## Survey of minimum direct gaps in crystals that contain caesium

The table lists the minimum direct gaps of 14 crystals that contain caesium, calculated with HSE06 in VASP 6.6.1. Relaxation of the structures was done separately, with PBE, before the present calculations. The mean atomic mass follows directly from each formula and is not a calculated quantity.

```
crystal,mean atomic mass (u),minimum direct gap (eV)
CsLi3O2 (P-3m1),31.0,3.4
CsRbZrCl6 (F-43m),58.0,5.0
CsRbSn2Br6 (P4/mmm),93.5,1.2
CsLiSO (P3m1),47.0,2.0
Cs2SnI3Br3 (Fmm2),111.7,1.4
CsRbI8 (Pc),123.4,2.7
Cs2LiAlI6 (P4/mmm),106.1,1.3
Cs2TeCl6 (Fm-3m),67.3,3.7
CsTlF3 (Fm-3m),78.9,3.8
CsCl (CsCl type),84.2,6.3
Cs5RbI6 (P2/m),126.0,4.7
Cs2IBr (P4/mmm),118.2,4.8
CsPbBr3 (cubic perovskite),116.0,2.4
Cs3TiF7 (P4/mbm),52.7,4.9
```

Within this set, the minimum direct gap does not follow the mean atomic mass in any recognizable way. The 3 crystals that contain chlorine have a mean minimum direct gap of 5.0 eV, against 3.0 eV for the others.